Crystals that contain tin and their calculated band gap, c/a ratio and volume per atom

The table below lists the band gap, c/a ratio and volume per atom of 10 crystals that contain tin, all of which were calculated with PBEsol in the unnamed code. It is worth recalling that PBEsol tends to give band gaps below the measured values.

```
crystal    structure  band gap (eV)    c/a  volume per atom (Å³)
SnO         litharge           0.00  1.209                 16.20
SnSe2         rutile           0.00  0.623                 27.40
SnS2          rutile           0.00  0.624                 23.26
CoSn          P6/mmm           0.00  0.800                 16.39
Mn3Sn       P6_3/mmc           0.00  0.791                 13.23
Cu2ZnSnS4        I-4           0.11  2.001                 19.41
SnO2          rutile           0.92  0.673                 12.18
ZnSnO3           R3c           1.25  2.654                 11.27
CaSnS3           R-3           1.75  2.766                 23.54
SnTeO3           R3c           2.18  2.109                 15.62
```

Looking across the table, the band gap and the c/a ratio mostly move together, so that a larger band gap usually comes with a larger c/a ratio. Against this trend, SnO2 combines a larger band gap than SnO (0.92 eV versus 0.00 eV) with a c/a ratio that is smaller (0.673 versus 1.209). The 4 crystals that contain oxygen have a mean band gap of 1.09 eV, against 0.31 eV for the remaining ones.